## Films with (11-20) faces: band gap, electron affinity, ionisation energy and mean nearest-neighbour distance

Using HSE06 as implemented in VASP 6.6.1, the band gap, electron affinity, ionisation energy and mean nearest-neighbour distance were computed for 12 films with (11-20) faces. The table summarizes these values.

```
crystal           crystal structure    film  band gap (eV)  electron affinity (eV)  ionisation energy (eV)  mean nearest-neighbour distance (Å)
AlBN2(11-20)                    R3m   7.1 Å            3.3                     2.2                     5.6                                 1.59
GaBN2(11-20)                   P3m1   7.2 Å            3.3                     2.5                     5.9                                 1.60
KZnP(11-20)                P6_3/mmc   6.1 Å            1.8                     2.6                     4.3                                 2.57
AlBPN(11-20)                   P3m1   9.5 Å            2.4                     3.1                     5.5                                 1.71
ZnAlSbTe(11-20)                 R3m   4.3 Å            2.5                     3.2                     5.7                                 2.60
MgSnPbSe3(11-20)               P3m1   8.3 Å            1.9                     3.2                     5.2                                 2.68
GaSiO3(11-20)                 P-31m   7.0 Å            4.7                     3.5                     8.1                                 1.74
AlCdAsSe(11-20)                 R3m   8.2 Å            2.4                     3.6                     6.1                                 2.46
AlInAs2(11-20)                 P3m1  12.4 Å            1.8                     3.7                     5.5                                 2.49
Ge2TeSe(11-20)                  R3m   6.1 Å            1.1                     4.1                     5.3                                 2.54
ZnAlAsSe(11-20)                 R3m   6.0 Å            1.8                     4.2                     6.0                                 2.41
Ga4CdSb4S(11-20)                R3m   6.4 Å            0.9                     4.3                     5.2                                 2.56
```

Of all the entries, Ga4CdSb4S(11-20) shows the smallest band gap and GaSiO3(11-20) the largest, with values of 0.9 eV and 4.7 eV respectively. In general, the electron affinity is smaller where the band gap is larger, with some exceptions. Not every pair follows this rule. With 4.7 eV against 1.8 eV, GaSiO3(11-20) has a larger band gap than KZnP(11-20), but its electron affinity is larger: 3.5 eV compared with 2.6 eV.